Using PBE0@PBE in GPAW 26.7.0, we calculated the band gaps of 9 crystals of three elements, and the results are collected in the table below. Each structure had first been relaxed with r2SCAN, a separate method from that used for the calculations themselves. Unlike the other columns, the mean atomic mass was not calculated but simply read off the chemical formula.

```
crystal,mean atomic mass (u),band gap (eV)
KHF2 (I4/mcm),20,10.2
SiGeO4 (I4_1md),27,5.9
Al5Ga3N8 (P1),29,5.3
Mg2In2O5 (P6_3/mmc),40,3.6
Cd5HgS6 (P3m1),80,2.3
Ga3AlAs4 (P3m1),67,2.1
Ga2HgTe4 (I-4),121,2.0
MgHg7O8 (Cm),97,1.5
Ga3SbAs2 (Cm),80,1.4
```

The mean atomic mass and the band gap pull in opposite directions for most of these crystals, a higher mean atomic mass generally coming with a smaller band gap. The comparison of Ga2HgTe4 with Ga3SbAs2 goes against the trend. With 121 u to 80 u, Ga2HgTe4 has the higher mean atomic mass, but with 2.0 eV to 1.4 eV, its band gap is the larger of the two. Averaged over the 3 crystals that contain mercury, the band gap is 1.9 eV. For the others, it is 4.8 eV.